Band gaps, computed for crystals of space group P4_2/mnm that contain oxygen

We calculated band gaps for 6 crystals of space group P4_2/mnm that contain oxygen with LDA, using Elk, and put the results in the table below. For the structures, we started from ones relaxed with PBEsol. The mean atomic mass follows directly from the chemical formula, so no calculation was needed for it.

<table>
<tr><th>crystal</th><th>mean atomic mass (u)</th><th>band gap (eV)</th></tr>
<tr><td>HfO2</td><td>70.16</td><td>3.8</td></tr>
<tr><td>SnO2</td><td>50.24</td><td>0.8</td></tr>
<tr><td>GeO2</td><td>34.88</td><td>1.5</td></tr>
<tr><td>TiO2</td><td>26.62</td><td>1.8</td></tr>
<tr><td>SiO2</td><td>20.03</td><td>5.3</td></tr>
<tr><td>BeO</td><td>12.51</td><td>7.1</td></tr>
</table>

- Mean atomic mass and band gap mostly pull in opposite directions in this table.
- It doesn't hold for HfO2 compared with GeO2. Its mean atomic mass is higher (70.16 u against 34.88 u), yet its band gap, at 3.8 eV, is larger than that of GeO2, at 1.5 eV.
- BeO has the largest band gap here, 7.1 eV. At the other end is SnO2, with 0.8 eV.
- Here's a series where only one element changes down the group: SiO2 5.3 eV, GeO2 1.5 eV, SnO2 0.8 eV. Band gap goes down at each step.